**Density of states near the Fermi level and net spin moment per atom of crystals of three elements**

All density of states near the Fermi level and net spin moment per atom values in the following table come from TPSS calculations in VASP. The table covers 11 crystals of three elements. All calculations start from structures relaxed with another method, PBEsol.

```
crystal                DOS within 0.2 eV of the Fermi level (states/eV per atom)  net moment per atom (μB)
MnCoS2 (R-3m)                                                              0.561                      1.40
MnNiSb (half-Heusler)                                                      0.236                      1.33
Co2NiCu (I4/mmm)                                                           1.049                      0.97
Fe3RuPb4 (R3)                                                              0.554                      0.92
InCo2Ni (I4/mmm)                                                           1.123                      0.79
EuLuCl6 (P-6)                                                              0.828                      0.75
CoNi2Pd3 (Amm2)                                                            1.354                      0.74
MnHg2Pb2 (Fmmm)                                                            0.562                      0.56
ScCoO3 (P4mm)                                                              0.374                      0.37
Ta2CrC3 (Immm)                                                             0.267                      0.37
MnCrP8 (C2)                                                                0.251                      0.13
```

The net spin moment per atom and density of states near the Fermi level columns show no clear relation to each other. A mean density of states near the Fermi level of 0.941 states/eV per atom holds for the 4 crystals that contain nickel, and one of 0.485 states/eV per atom for all others. I find EuLuCl6 and CoNi2Pd3 nearly matched in net spin moment per atom (0.75 μB, 0.74 μB), while their density of states near the Fermi level values (0.828 states/eV per atom, 1.354 states/eV per atom) are clearly different. The density of states near the Fermi level ranges from 0.236 states/eV per atom for MnNiSb up to 1.354 states/eV per atom for CoNi2Pd3.